**The formation energy, mean nearest-neighbour distance and Fermi velocity of crystals of space group P-3m1**

The following table gathers calculated formation energy, mean nearest-neighbour distance and Fermi velocity for 8 crystals of space group P-3m1. The calculations were performed in SIESTA 5.4.2 at the WC level. The column giving the mean atomic mass is derived from the formula, not from the calculations.

| crystal | formation energy (eV/atom) | mean atomic mass (u) | mean nearest-neighbour distance (Å) | mean Fermi velocity (×10⁵ m/s) |
|---|---|---|---|---|
| GeSn | 0.12 | 95.67 | 2.64 | 4.16 |
| InCuSn2 | 0.04 | 103.95 | 2.75 | 9.10 |
| NiCuSb2 | -0.03 | 91.44 | 2.57 | 7.23 |
| InAuSn2 | -0.05 | 137.30 | 2.88 | 9.36 |
| CuPtSb2 | -0.17 | 125.54 | 2.68 | 7.75 |
| InPdSn2 | -0.29 | 114.66 | 2.77 | 7.38 |
| TiAgS2 | -1.06 | 54.96 | 2.52 | 3.33 |
| KTiS2 | -1.57 | 37.77 | 2.63 | 2.83 |

The mean atomic mass and the Fermi velocity broadly rise together: where the one is higher, the other is usually higher as well. Compare GeSn with NiCuSb2: the mean atomic mass is higher for GeSn (95.67 u, against 91.44 u), whereas the Fermi velocity is lower (4.16 ×10⁵ m/s, against 7.23 ×10⁵ m/s). Those crystals that contain indium, 3 in number, average 8.61 ×10⁵ m/s in Fermi velocity, whereas the rest average 5.06 ×10⁵ m/s. The Fermi velocity is highest for InAuSn2, with 9.36 ×10⁵ m/s, and lowest for KTiS2, with 2.83 ×10⁵ m/s.